Results: heat capacity at 300 K, entropy at 298 K and shear modulus of crystals of two elements

Listed below are 12 crystals of two elements and their heat capacity at 300 K, entropy at 298 K and shear modulus, each computed in UPET with PET-OMAD-S.

```json
[
  {"crystal": "GaN (wurtzite)", "isobaric heat capacity at 300 K (J/(K·mol of atoms))": 17.99, "entropy at 298 K (J/(K·mol of atoms))": 16.90, "shear modulus (GPa)": 102.33},
  {"crystal": "Ti3Al (Cu3Au type)", "isobaric heat capacity at 300 K (J/(K·mol of atoms))": 23.20, "entropy at 298 K (J/(K·mol of atoms))": 28.29, "shear modulus (GPa)": 44.87},
  {"crystal": "RbO (Immm)", "isobaric heat capacity at 300 K (J/(K·mol of atoms))": 23.22, "entropy at 298 K (J/(K·mol of atoms))": 36.03, "shear modulus (GPa)": 7.96},
  {"crystal": "TiMo3 (Cmmm)", "isobaric heat capacity at 300 K (J/(K·mol of atoms))": 23.36, "entropy at 298 K (J/(K·mol of atoms))": 28.76, "shear modulus (GPa)": 67.59},
  {"crystal": "AlCu (Pmmn)", "isobaric heat capacity at 300 K (J/(K·mol of atoms))": 23.54, "entropy at 298 K (J/(K·mol of atoms))": 29.05, "shear modulus (GPa)": 52.35},
  {"crystal": "NaLi5 (P-62m)", "isobaric heat capacity at 300 K (J/(K·mol of atoms))": 23.56, "entropy at 298 K (J/(K·mol of atoms))": 30.73, "shear modulus (GPa)": 3.79},
  {"crystal": "CuMo3 (Cu3Au type)", "isobaric heat capacity at 300 K (J/(K·mol of atoms))": 23.81, "entropy at 298 K (J/(K·mol of atoms))": 31.39, "shear modulus (GPa)": 59.27},
  {"crystal": "InNi (P6/mmm)", "isobaric heat capacity at 300 K (J/(K·mol of atoms))": 24.19, "entropy at 298 K (J/(K·mol of atoms))": 36.59, "shear modulus (GPa)": 46.61},
  {"crystal": "Ga2Se3 (R-3c)", "isobaric heat capacity at 300 K (J/(K·mol of atoms))": 24.42, "entropy at 298 K (J/(K·mol of atoms))": 38.91, "shear modulus (GPa)": 16.18},
  {"crystal": "TaPt (Pmma)", "isobaric heat capacity at 300 K (J/(K·mol of atoms))": 24.47, "entropy at 298 K (J/(K·mol of atoms))": 37.94, "shear modulus (GPa)": 109.07},
  {"crystal": "Cu2Pt (Immm)", "isobaric heat capacity at 300 K (J/(K·mol of atoms))": 24.67, "entropy at 298 K (J/(K·mol of atoms))": 35.80, "shear modulus (GPa)": 48.77},
  {"crystal": "AuPd (P4/mmm)", "isobaric heat capacity at 300 K (J/(K·mol of atoms))": 24.84, "entropy at 298 K (J/(K·mol of atoms))": 39.96, "shear modulus (GPa)": 36.52}
]
```

In general, the entropy at 298 K is higher where the heat capacity at 300 K is higher. Compare NaLi5 and RbO: the heat capacity at 300 K is higher for NaLi5 (23.56 J/(K·mol of atoms) against 23.22 J/(K·mol of atoms)), whereas the entropy at 298 K of NaLi5 is lower (30.73 J/(K·mol of atoms) against 36.03 J/(K·mol of atoms)). This does not follow the tendency.